## Effective electron mass and band gap of crystals that contain zirconium

This table gathers calculated values of effective electron mass and band gap for 13 crystals that contain zirconium. The calculations used PBE and were run in VASP.

| crystal | structure | electron mass (mₑ) | band gap (eV) |
|---|---|---|---|
| ZrHf3O8 | Amm2 | 0.931 | 4.40 |
| ZrHf3O8 | Immm | 0.866 | 3.72 |
| SrZrO3 | I4/mcm | 0.690 | 3.64 |
| ZrHfSiSnO8 | I-4m2 | 0.647 | 3.39 |
| Ba4Zr5PbO15 | Cmmm | 0.540 | 3.23 |
| Ba2SrZr3O9 | P-3m1 | 0.502 | 3.17 |
| Sc2ZrPbO6 | Pmn2_1 | 4.870 | 3.06 |
| Sr2ZrSnO6 | P4/mbm | 0.376 | 2.70 |
| BaZr2SnO6 | Cmcm | 0.637 | 2.55 |
| ZrSiSn2O6 | Amm2 | 0.354 | 2.04 |
| ZrTiGe2O6 | Fm-3m | 0.285 | 1.63 |
| Ba3ZrSn2O9 | P4/mmm | 0.239 | 1.24 |
| ZrHfS4 | P4/nbm | 0.567 | 0.83 |

Among these crystals, Sc2ZrPbO6 has the largest effective electron mass (4.870 mₑ) and Ba3ZrSn2O9 the smallest (0.239 mₑ). The effective electron mass and the band gap broadly rise together: where the effective electron mass is larger, the band gap is mostly larger. The trend does not hold for Sc2ZrPbO6 and SrZrO3. Although Sc2ZrPbO6 has the larger effective electron mass (4.870 mₑ versus 0.690 mₑ), its band gap of 3.06 eV is smaller than the 3.64 eV of SrZrO3. We see the same departure for BaZr2SnO6 compared with Ba2SrZr3O9. The effective electron mass is larger for BaZr2SnO6 (0.637 mₑ against 0.502 mₑ), yet the band gap is smaller for BaZr2SnO6 (2.55 eV against 3.17 eV). PBE usually gives band gaps below the measured ones.